Values of density and volume per atom in crystals that contain zirconium

For 14 crystals that contain zirconium I have put together the density and volume per atom below. None of these numbers are measured. They come from PBEsol calculations run in VASP 6.6.1. Only the mean atomic mass is not a calculated value here. It is taken from the formula of each crystal. These calculations say nothing about whether every one of these crystals can be synthesised, and some exist only on paper.

```
crystal             structure  density (g/cm³)  mean atomic mass (u)  volume per atom (Å³)
Zr2TiOs3                P-3m1           13.645                 133.5                 16.25
Zr2Hf2Si3Ge                Pm            8.405                  87.0                 17.20
ZrHfTi2NbN5              Imm2            8.341                  52.8                 10.52
ZrCu                     Cmcm            7.588                  77.4                 16.94
ZrPdP2                 P4/nmm            6.935                  64.9                 15.54
Zr2CoNi3Si4              C222            6.585                  53.0                 13.36
CaZrTiPbO6                 Pm            6.014                  48.2                 13.32
ZrMoSi4                  Cmme            5.622                  49.9                 14.75
ZrCuMoO6               P4_2nm            5.601                  38.5                 11.42
BaZrSe3      cubic perovskite            5.488                  93.1                 28.17
Zr2Si3Ge4C                R3m            5.401                  56.9                 17.50
CaLi2ZrAs4               P4mm            4.967                  55.6                 18.59
Mg2ZrSnO6                I4/m            4.860                  35.5                 12.11
ZrCrO5                     Pm            4.348                  31.9                 12.18
```

The volume per atom and the mean atomic mass mostly move together in this table, with a larger volume per atom usually meaning a higher mean atomic mass. An example that does not fit is CaLi2ZrAs4, whose volume per atom of 18.59 Å³ is larger than the 16.25 Å³ of Zr2TiOs3, while its mean atomic mass, at 55.6 u, is lower than the 133.5 u of Zr2TiOs3.

The 4 crystals that contain oxygen have a mean volume per atom of 12.26 Å³, the others one of 16.88 Å³. Of the crystals in the table, BaZrSe3 has the largest volume per atom (28.17 Å³) and ZrHfTi2NbN5 the smallest volume per atom (10.52 Å³).